## Current results on elastic constant C13, longitudinal speed of sound, transverse speed of sound and volume per atom for crystals that contain nitrogen

I have now computed elastic constant C13, longitudinal speed of sound, transverse speed of sound and volume per atom for 12 crystals that contain nitrogen with SevenNet-l3i5, running SevenNet 0.13.0, and the results are collected in the following table.

```
crystal,structure,C13 (GPa),longitudinal speed of sound (km/s),transverse speed of sound (km/s),volume per atom (Å³)
Al5GaN6,P31m,100,9.592,5.49,10.8
TiMoN,I4_1md,143,6.939,3.54,12.2
Nb3N2,R-3m,167,5.936,2.88,12.7
AlBN2,R3m,117,10.856,5.51,8.4
Al4InN5,R-3m,126,9.103,4.98,9.3
CrWCN,P3m1,127,6.943,3.30,9.5
Nb2WCN2,P-6m2,164,5.879,2.65,11.1
Zr2HfCrN4,R3m,152,5.937,2.93,11.3
ZrVN2,P-3m1,244,8.190,3.92,10.8
BaSrIN,R3m,20,3.420,1.84,30.3
Ge3Sn3N8,R-3m,105,6.842,3.89,12.0
Ta2WCN2,P3m1,213,6.079,3.26,10.8
```

On the whole, a smaller volume per atom is mostly found in the crystals whose longitudinal speed of sound is higher. The trend fails for TiMoN and Nb2WCN2. TiMoN leads in longitudinal speed of sound, 6.939 km/s to 5.879 km/s, and yet its volume per atom of 12.2 Å³ is larger than the 11.1 Å³ of Nb2WCN2. The volume per atom ranges from 8.4 Å³ for AlBN2 to 30.3 Å³ for BaSrIN.

Whether all of these crystals can actually be made is not shown by calculations like these, and some of them exist only on paper.